**Computed formation energy, mean nearest-neighbour distance and density for a set of crystals of space group R3m that contain oxygen**

We calculated the formation energy, mean nearest-neighbour distance and density of 12 crystals of space group R3m that contain oxygen with MACE-MPA-0, using MACE, and collect the results in the table below.

| crystal | formation energy (eV/atom) | mean nearest-neighbour distance (Å) | density (g/cm³) |
|---|---|---|---|
| MgHfO3 | −3.007 | 2.01 | 5.895 |
| ZrSi3O8 | −2.963 | 1.65 | 2.073 |
| MgZnAl3GaO8 | −2.739 | 1.95 | 4.370 |
| Sc3ZnGaCdO8 | −2.703 | 2.06 | 4.859 |
| Hf3CO8 | −2.671 | 1.69 | 3.945 |
| LiAlO2 | −2.605 | 1.79 | 2.618 |
| Zr3Ti2Pb5O15 | −2.526 | 2.08 | 7.595 |
| Ti2GeSnO8 | −2.362 | 1.79 | 2.281 |
| Mg2Zn2GeO5 | −1.876 | 2.00 | 4.204 |
| ZnGa2O4 | −1.833 | 1.97 | 5.736 |
| MgZn6O7 | −1.737 | 2.00 | 5.058 |
| ZnO | −1.571 | 2.00 | 5.441 |

A larger mean nearest-neighbour distance is, for most of the crystals, accompanied by a higher density. For Sc3ZnGaCdO8 and ZnGa2O4 the trend is reversed: Sc3ZnGaCdO8 has the larger mean nearest-neighbour distance of the two (2.06 Å against 1.97 Å), while its density is lower (4.859 g/cm³ against 5.736 g/cm³). The density ranges from 2.073 g/cm³ for ZrSi3O8 to 7.595 g/cm³ for Zr3Ti2Pb5O15.